Calculated mean nearest-neighbour distance, band gap and effective hole mass of crystals that contain fluorine

Here we look at 6 crystals that contain fluorine. For each one, the table gives the mean nearest-neighbour distance, band gap and effective hole mass, calculated with r2SCAN using VASP 6.6.1.

| crystal | mean nearest-neighbour distance (Å) | band gap (eV) | hole mass (mₑ) |
|---|---|---|---|
| KLi2InF6 (Fm-3m) | 2.32 | 5.18 | 1.97 |
| CsAlF4 (I-4m2) | 1.91 | 7.67 | 5.12 |
| Rb2KInF6 (Fm-3m) | 2.35 | 6.25 | 2.23 |
| Cs2SiCl3F3 (Fmm2) | 2.27 | 5.31 | 1.54 |
| CsNiF3 (cubic perovskite) | 2.26 | 2.98 | 4.87 |
| NaAsF4 (R-3m) | 2.15 | 4.29 | 3.42 |

Of all the crystals in the table, Rb2KInF6 has the largest mean nearest-neighbour distance, 2.35 Å, and CsAlF4 has the smallest, 1.91 Å. As a general tendency, the mean nearest-neighbour distance is smaller where the effective hole mass is larger. The trend is not followed by Rb2KInF6 and Cs2SiCl3F3. The effective hole mass of Rb2KInF6 is larger (2.23 mₑ, against 1.54 mₑ for Cs2SiCl3F3), while the mean nearest-neighbour distance of Rb2KInF6, at 2.35 Å, is larger than the 2.27 Å of Cs2SiCl3F3.